The minimum optical phonon frequency, density, maximum zone-centre phonon frequency without LO shift and mean nearest-neighbour distance were calculated for 11 crystals that contain germanium. The method is MACE-MPA-0. The program is MACE.

```
crystal,min. optical phonon at Γ (cm⁻¹),density (g/cm³),"max. phonon at Γ, no LO shift (cm⁻¹)",mean nearest-neighbour distance (Å)
MnCoPtGe (F-43m),115.39,11.521,212.26,2.614
Ta6WGe7 (C2/m),-56.77,11.883,233.60,2.624
TiIrRuGe (P4mm),89.97,11.923,260.47,2.620
CsAgGe2Cl6 (P4/mmm),-114.51,3.498,270.38,2.772
VGe2Sn (Pmm2),-102.29,5.618,276.46,2.594
ZrHfSiGe (Pmmm),70.91,8.228,299.67,2.735
Ni5Si3Ge2 (P2/m),-49.93,6.976,342.16,2.418
Ru8Si7Ge (R3),118.69,8.378,427.54,2.414
TiGe2O6 (I4/mmm),-157.11,5.744,625.21,2.083
TiTaGe2O6 (P4/mmm),-200.89,6.151,738.92,2.064
YNbSiGeO8 (I-4m2),114.14,4.753,980.79,1.785
```

- Crystals with a larger mean nearest-neighbour distance mostly have a lower maximum zone-centre phonon frequency without LO shift.
- The tendency does not hold for CsAgGe2Cl6 and MnCoPtGe. The mean nearest-neighbour distance of CsAgGe2Cl6 is larger (2.772 Å, against 2.614 Å for MnCoPtGe). Its maximum zone-centre phonon frequency without LO shift is higher (270.38 cm⁻¹, against 212.26 cm⁻¹).
- Compare also ZrHfSiGe with TiIrRuGe. ZrHfSiGe has the larger mean nearest-neighbour distance of the two (2.735 Å and 2.620 Å). Even so, the maximum zone-centre phonon frequency without LO shift of ZrHfSiGe is higher: 299.67 cm⁻¹, against 260.47 cm⁻¹ for TiIrRuGe.
- Among the crystals, 3 contain oxygen. On average, their maximum zone-centre phonon frequency without LO shift is 781.64 cm⁻¹. The remaining crystals average 290.32 cm⁻¹.

Negative entries in the phonon table are imaginary frequencies. Where one appears, the structure is not stable in this form. Calculations like these cannot tell whether every crystal here can be made. Some are known only on paper.